Results for crystals of space group C2/c: maximum atomic spin moment and mean nearest-neighbour distance

Here we collect maximum atomic spin moment and mean nearest-neighbour distance of 16 crystals of space group C2/c, each value calculated with PBEsol using VASP 6.6.1.

| crystal | max. spin moment of an atom (μB) | mean nearest-neighbour distance (Å) |
|---|---|---|
| Co4B3 | 0.24 | 1.946 |
| LuTiSi2O7 | 0.88 | 1.721 |
| V3O5 | 1.67 | 1.903 |
| Fe4B3 | 1.70 | 1.948 |
| CoPd3 | 2.05 | 2.624 |
| Na2Fe3P2Cl2 | 2.08 | 2.403 |
| FeCo3 | 2.46 | 2.433 |
| KFeSe2 | 2.69 | 2.566 |
| Fe2Pd | 2.72 | 2.557 |
| La2FeCoO6 | 3.00 | 2.014 |
| CaFeSi2O6 | 3.59 | 1.740 |
| FeHO2 | 3.60 | 1.559 |
| Sr2MnO3 | 4.10 | 2.139 |
| GdNbSe4 | 6.77 | 2.577 |
| GdNbS4 | 6.77 | 2.440 |
| GdNbO4 | 6.78 | 1.958 |

The maximum atomic spin moment spans from 0.24 μB for Co4B3 to 6.78 μB for GdNbO4. In this table the maximum atomic spin moment and the mean nearest-neighbour distance show no clear relation.